The values in the following table, the effective electron mass and band gap of 6 crystals of space group P-4m2, were obtained from LDA calculations in CP2K. The crystal structures had been relaxed beforehand with a different method, r2SCAN. Unlike the other columns, the mean atomic mass is not calculated but taken from the chemical formula.

```
crystal,electron mass (mₑ),band gap (eV),mean atomic mass (u)
Cd6Te5S,0.04,0.414,112
Zn6Te5S,0.08,1.013,89
ZnCdSe2,0.05,0.518,84
GaIn5P6,0.04,0.416,69
GaInP2,0.06,0.672,62
Al2Ga2As3P,0.09,1.069,56
```

Crystals with a larger effective electron mass tend to have a larger band gap as well.